A look at density, Fermi velocity and mean nearest-neighbour distance in crystals of three elements

Here are 6 crystals of three elements with their density, Fermi velocity and mean nearest-neighbour distance. Every value comes from a PBE calculation run in CP2K 2026.2.

| crystal | structure | density (g/cm³) | mean Fermi velocity (×10⁵ m/s) | mean nearest-neighbour distance (Å) |
|---|---|---|---|---|
| Ga2FePt | P4/mmm | 11.866 | 4.7 | 2.568 |
| AgAu2Sn | F-43m | 12.982 | 9.4 | 2.954 |
| InCu2Au | F-43m | 11.232 | 12.4 | 2.762 |
| TiTaW2 | P4mm | 14.881 | 4.2 | 2.755 |
| Zr2CO | R-3m | 6.804 | 6.6 | 2.312 |
| ZrTaB2 | P4/mmm | 9.238 | 7.6 | 2.363 |

Of all the crystals here, TiTaW2 has the highest density (14.881 g/cm³) and Zr2CO the lowest (6.804 g/cm³). Look down the table and a trend appears: crystals whose density is higher usually have a mean nearest-neighbour distance that is larger. The trend does not hold for Ga2FePt and InCu2Au. With 11.866 g/cm³ against 11.232 g/cm³, Ga2FePt is the one whose density is higher, but its mean nearest-neighbour distance is smaller (2.568 Å against 2.762 Å).